The table lists 11 films with (11-20) faces with their ionisation energy and band gap. We calculated these values with LAK, using VASP. The crystal structures were relaxed beforehand with PBE.

| crystal | crystal structure | film | ionisation energy (eV) | band gap (eV) |
|---|---|---|---|---|
| NaBiTeSe(11-20) | R3m | 4.4 Å | 5.001 | 1.95 |
| LaLuO3(11-20) | P3m1 | 7.5 Å | 4.457 | 3.22 |
| LaBiS3(11-20) | P3m1 | 6.9 Å | 5.374 | 2.36 |
| Al2SbP(11-20) | R3m | 12.4 Å | 5.058 | 1.04 |
| K4ZnP2(11-20) | R-3m | 8.5 Å | 2.906 | 0.52 |
| Si(11-20) | R-3 | 11.8 Å, H-capped | 4.789 | 1.08 |
| AlN(11-20) | wurtzite | 9.4 Å | 6.107 | 3.53 |
| SiGe2Sn(11-20) | R3m | 8.4 Å, H-capped | 4.760 | 1.45 |
| CaGaGeH(11-20) | P3m1 | 4.2 Å | 4.190 | 0.74 |
| GaAlP2(11-20) | R3m | 7.8 Å | 6.010 | 1.96 |
| CsRbICl(11-20) | R3m | 5.1 Å | 5.593 | 4.26 |

The ionisation energy reaches its maximum of 6.107 eV for AlN(11-20). Its minimum, 2.906 eV, belongs to K4ZnP2(11-20). A higher ionisation energy usually goes with a larger band gap in this set. Al2SbP(11-20) and LaLuO3(11-20) run against this trend. Al2SbP(11-20) has the higher ionisation energy (5.058 eV against 4.457 eV). Yet its band gap is smaller (1.04 eV against 3.22 eV). A similar ionisation energy does not imply a similar band gap here. AlN(11-20) and GaAlP2(11-20) have ionisation energies of 6.107 eV and 6.010 eV but band gaps of 3.53 eV and 1.96 eV.